## Crystals of space group Cccm that contain gallium: density, formation energy, lattice parameter b and lattice parameter a

These 10 crystals of space group Cccm that contain gallium are listed with their density, formation energy, lattice parameter b and lattice parameter a, which we calculated with PET-OMat-S in UPET.

| crystal | density (g/cm³) | formation energy (eV/atom) | b (Å) | a (Å) |
|---|---|---|---|---|
| BaGa2Te4 | 5.1 | −0.80 | 12.28 | 6.84 |
| SrGa2Te4 | 5.1 | −0.75 | 11.86 | 6.81 |
| Ga2PbTe4 | 6.1 | −0.34 | 11.72 | 6.78 |
| CaGa2Te4 | 5.1 | −0.69 | 11.54 | 6.78 |
| SrAl3Ga | 3.5 | −0.28 | 11.12 | 6.33 |
| SrGa2S4 | 3.4 | −1.17 | 10.60 | 6.07 |
| Ga2CdS4 | 4.1 | −0.53 | 10.11 | 6.06 |
| CaGa2S4 | 3.2 | −1.11 | 10.23 | 6.05 |
| ZnGa2S4 | 3.9 | −0.43 | 9.94 | 6.05 |
| MgGa2S4 | 3.3 | −0.76 | 9.87 | 6.04 |

The lattice parameter a spans from MgGa2S4, at 6.04 Å, to BaGa2Te4, at 6.84 Å. A larger lattice parameter b usually comes with a larger lattice parameter a here, with some exceptions. CaGa2S4 breaks this: its lattice parameter b is larger than that of Ga2CdS4, 10.23 Å against 10.11 Å, yet its lattice parameter a is smaller, 6.05 Å against 6.06 Å. Down one group, MgGa2S4 6.04 Å, CaGa2S4 6.05 Å, SrGa2S4 6.07 Å, the lattice parameter a increases each time. Averaged over the 4 crystals that contain tellurium, the lattice parameter a is 6.80 Å, against 6.10 Å for the rest.